### Lattice parameter b, volume per atom and band gap for crystals of space group P-1 that contain fluorine: calculated values

For 7 crystals of space group P-1 that contain fluorine, the lattice parameter b, volume per atom and band gap were calculated with PBEsol, using the unnamed plane-wave code, and are collected in the following table. The mean atomic mass in the table was not calculated but follows from the formula of each crystal.

```
crystal    b (Å)  mean atomic mass (u)  volume per atom (Å³)  band gap (eV)
Mn3OF5     5.746                  30.6                12.100            0.0
RbKAs2F12  5.003                  31.4                15.186            5.3
CuPbF6     5.373                  48.1                14.747            0.0
Na4CuPdF8  5.802                  29.6                12.802            0.4
KTlAs2F12  5.001                  38.8                15.161            4.7
CsKAs2F12  5.085                  34.4                16.140            5.4
TiCuF6     5.232                  28.2                13.165            0.0
```

The volume per atom ranges from 12.100 Å³ for Mn3OF5 to 16.140 Å³ for CsKAs2F12. Where the volume per atom is larger, the band gap is mostly larger too. This does not hold for CuPbF6 and Na4CuPdF8. The volume per atom of CuPbF6 is larger (14.747 Å³ against 12.802 Å³), but its band gap is smaller, at 0.0 eV against 0.4 eV. A mean volume per atom of 15.496 Å³ is found for the 3 crystals that contain potassium, compared with 13.204 Å³ for the rest. It should be borne in mind that PBEsol usually gives band gaps smaller than those measured.